The ionisation energy and minimum direct gap shown for these 9 films with (0001) faces come from RPBE calculations run in GPAW 26.7.0. The crystal structures were relaxed with PBE beforehand.

<table>
<tr><th>crystal</th><th>crystal structure</th><th>film</th><th>ionisation energy (eV)</th><th>minimum direct gap (eV)</th></tr>
<tr><td>CaMg2Sb2(0001)</td><td>P-3m1</td><td>22.7 Å</td><td>3.84</td><td>1.6</td></tr>
<tr><td>Si3N4(0001)</td><td>P6_3/m</td><td>4.4 Å</td><td>5.58</td><td>1.3</td></tr>
<tr><td>In2O3(0001)</td><td>R-3c</td><td>12.3 Å</td><td>6.22</td><td>1.3</td></tr>
<tr><td>Ge15As2N18(0001)</td><td>–</td><td>8 Å, As at the surface</td><td>5.21</td><td>1.0</td></tr>
<tr><td>Ge15P2N18(0001)</td><td>–</td><td>8 Å, P at the surface</td><td>5.44</td><td>1.0</td></tr>
<tr><td>Ge15Sb2N18(0001)</td><td>–</td><td>8 Å, Sb at the surface</td><td>4.82</td><td>0.8</td></tr>
<tr><td>Ge3N4(0001)</td><td>–</td><td>8 Å, N at the surface</td><td>5.65</td><td>0.7</td></tr>
<tr><td>SiSn(0001)</td><td>P-6m2</td><td>7.0 Å, H-capped</td><td>4.40</td><td>0.5</td></tr>
<tr><td>Sn(0001)</td><td>P6_3/mmc</td><td>7.7 Å, H-capped</td><td>4.54</td><td>0.3</td></tr>
</table>

Sorting the table by ionisation energy leaves the minimum direct gap without a clear pattern. The ionisation energy hardly separates Si3N4(0001) from Ge3N4(0001) (5.58 eV against 5.65 eV), while the minimum direct gap does (1.3 eV against 0.7 eV).